## Computed volume per atom and formation energy for crystals of space group Pm that contain carbon

We tabulate the volume per atom and formation energy for 11 crystals of space group Pm that contain carbon. Every entry was calculated. The method is PBE, and the program is VASP 6.6.1.

| crystal | volume per atom (Å³) | formation energy (eV/atom) |
|---|---|---|
| Ge3Sn2C3 | 17.157 | 0.712 |
| Si4GePb2C5 | 14.630 | 0.507 |
| Si6Ge4SnPbC4 | 17.251 | 0.407 |
| Si6GeC5 | 12.435 | 0.325 |
| Si3GeC2 | 13.820 | 0.315 |
| Si7C | 17.531 | 0.148 |
| ZrSiC2 | 12.695 | -0.139 |
| TiSiC2 | 11.825 | -0.139 |
| HfSiC2 | 12.441 | -0.179 |
| HfTa2NbV2C4 | 12.330 | -0.585 |
| HfTaC2 | 11.819 | -0.866 |

The formation energy mostly grows with the volume per atom. A few crystals may break this pattern. Si7C and Si4GePb2C5 go against this tendency. Si7C has the larger volume per atom, 17.531 Å³ against 14.630 Å³. Yet its formation energy is lower, 0.148 eV/atom against 0.507 eV/atom. ZrSiC2 and Si6GeC5 likewise go against the tendency. The volume per atom of ZrSiC2 (12.695 Å³) is larger than that of Si6GeC5 (12.435 Å³). Even so, the formation energy of ZrSiC2 (-0.139 eV/atom) is lower than that of Si6GeC5 (0.325 eV/atom).